## Aluminium interstitials compared by maximum gap near the Fermi level and defect formation energy

The table lists the maximum gap near the Fermi level and defect formation energy of 9 aluminium interstitials, calculated with PBEsol in the unnamed code.

```
crystal     crystal structure                                                                     defect  max. gap near the Fermi level (eV)  defect formation energy (eV)
AlN                  wurtzite  Al interstitial, +1% biaxial strain in the (0001) plane, cell of 37 atoms                                 1.8                          9.64
Al2GaIn2P5                R3m                                          Al interstitial, cell of 31 atoms                                 1.0                          2.58
AlGaIn2N4                P2_1                                          Al interstitial, cell of 33 atoms                                 0.6                          4.21
AlP                  wurtzite                                          Al interstitial, cell of 37 atoms                                 0.6                          2.96
Al2Ga4P5N                  C2                                          Al interstitial, cell of 37 atoms                                 0.5                          2.47
Al4As3P                  Amm2                                          Al interstitial, cell of 65 atoms                                 0.5                          2.86
AlIn5N6                  P3m1                                          Al interstitial, cell of 37 atoms                                 0.3                          2.26
AlGaPN                 Pmn2_1                                          Al interstitial, cell of 33 atoms                                 0.3                          2.35
MnZnAl4Te8                 C2                                          Al interstitial, cell of 29 atoms                                 0.3                          1.55
```

Of all entries, the Al interstitial in AlN has the highest defect formation energy, at 9.64 eV, and the Al interstitial in MnZnAl4Te8 the lowest defect formation energy, at 1.55 eV. When we move to crystals whose maximum gap near the Fermi level is larger, the defect formation energy mostly becomes higher too. The tendency does not hold for the Al interstitial in Al2GaIn2P5 and the Al interstitial in AlGaIn2N4. Although the Al interstitial in Al2GaIn2P5 has a larger maximum gap near the Fermi level (1.0 eV against 0.6 eV), its defect formation energy is lower than that of the Al interstitial in AlGaIn2N4 (2.58 eV against 4.21 eV). The defects are neutral, and their energies refer to atoms exchanged with the pure elements.